# Table of formation energy, bulk modulus, shear modulus and density for crystals of four elements

Calculated values of formation energy, bulk modulus, shear modulus and density for 13 crystals of four elements follow. Method: PET-OMAD-S+D3(BJ), program: UPET 0.3.1.

| crystal | structure | formation energy (eV/atom) | bulk modulus (GPa) | shear modulus (GPa) | density (g/cm³) |
|---|---|---|---|---|---|
| Al8Sb6AsP | Amm2 | −0.1095 | 60.0 | 29.7 | 4.17 |
| Al2GaSb2As | I-4m2 | −0.1282 | 59.5 | 30.2 | 4.73 |
| Al2BSb2As | I-4m2 | 0.1045 | 71.9 | 35.8 | 4.73 |
| AlAgSi2N4 | I-4 | −0.9683 | 220.6 | 94.1 | 4.96 |
| MgCdHgS3 | P3m1 | −0.7948 | 62.9 | 14.4 | 5.12 |
| Ga5SbAs2P2 | Cm | −0.2527 | 71.3 | 37.7 | 5.17 |
| Rb2LuAgI6 | Fm-3m | −1.3531 | 23.7 | 5.6 | 5.24 |
| Al2GaIn3Sb6 | Cm | −0.0003 | 49.5 | 23.6 | 5.43 |
| YSc2GaN4 | Cmmm | −1.6160 | 201.4 | 121.6 | 5.62 |
| ZnCdHgS3 | Imm2 | −0.5764 | 70.0 | 19.3 | 5.90 |
| Y4ScInN6 | Cm | −1.6730 | 172.1 | 112.9 | 6.29 |
| GeSnBi4Se8 | Cm | −0.3572 | 40.5 | 21.2 | 7.63 |
| W2Mo2TeSe7 | Pm | −0.5638 | 72.2 | 47.5 | 8.89 |

Where the bulk modulus is higher, the shear modulus is usually higher too. The trend breaks for MgCdHgS3 and Al2GaIn3Sb6. Although the bulk modulus of MgCdHgS3 is higher, at 62.9 GPa against 49.5 GPa, its shear modulus of 14.4 GPa is lower than the 23.6 GPa of Al2GaIn3Sb6.

Whether every crystal here can actually be made is not settled by these calculations, and some are known only on paper.